So we have 9 crystals of space group Pm-3m. For each, the table shows the transverse speed of sound and volume per atom, calculated with PBEsol. The code was VASP.

```
crystal   transverse speed of sound (km/s)  volume per atom (Å³)
CaB6                                  5.83                  10.1
CsRb3Cl4                              1.61                  36.8
Hf4CN3                                3.68                  11.5
Y4SeS3                                2.88                  21.0
NbV3C4                                5.87                   9.4
TaNb3B4                               4.38                  11.9
CeRh3B                                2.44                  14.6
Mg8Ge3Sn                              3.41                  22.4
Sc3PbS4                               3.08                  19.4
```

Put the transverse speed of sound next to the volume per atom. Mostly, when one goes up, the other goes down. But look at Mg8Ge3Sn and CeRh3B. Mg8Ge3Sn has the higher transverse speed of sound, 3.41 km/s against 2.44 km/s. Yet its volume per atom is larger: 22.4 Å³ against 14.6 Å³.